The 6 point defects in crystals that contain selenium in the table below are compared by their maximum gap near the Fermi level, substitution energy, change in volume per atom and distance to the site's neighbours, which were computed with CP2K 2026.2 at the PBEsol level.

```
crystal       crystal structure                      defect  max. gap near the Fermi level (eV)  substitution energy (eV)  change in volume (%)  mean distance to neighbours (Å)
Bi2SeO2                  I4/mmm  Ta-doped, cell of 25 atoms                                0.82                      -1.9                   3.1                           1.9317
CdAg2SnSe2S2               Fmm2  Br-doped, cell of 32 atoms                                0.44                       0.0                   2.2                           2.8779
ZnCdSeS                     R3m  Al-doped, cell of 32 atoms                                0.27                       0.4                   1.5                           2.3618
Cd4Te3Se                  P-43m   I-doped, cell of 32 atoms                                0.50                       0.6                   2.8                           3.0971
Ga2BiSe4                 P4/nnc  Zn-doped, cell of 28 atoms                                1.50                       1.1                  -1.4                           2.4814
PbSe                  rock salt  Ru-doped, cell of 54 atoms                                0.34                       3.0                  -1.9                           2.5728
```

At 3.0 eV, the substitution energy of Ru-doped PbSe is the highest in the table, whereas Ta-doped Bi2SeO2 has the lowest substitution energy, with -1.9 eV. In most cases, the crystals with a higher substitution energy are the ones whose change in volume per atom is smaller, so the two properties tend to change in opposite directions. I-doped Cd4Te3Se does not follow this trend, however: its substitution energy is higher than that of Br-doped CdAg2SnSe2S2 (0.6 eV against 0.0 eV), yet its change in volume per atom, 2.8 %, is larger than the 2.2 % of Br-doped CdAg2SnSe2S2. Here the defects are neutral, with energies calculated for the exchange of atoms with the pure elements.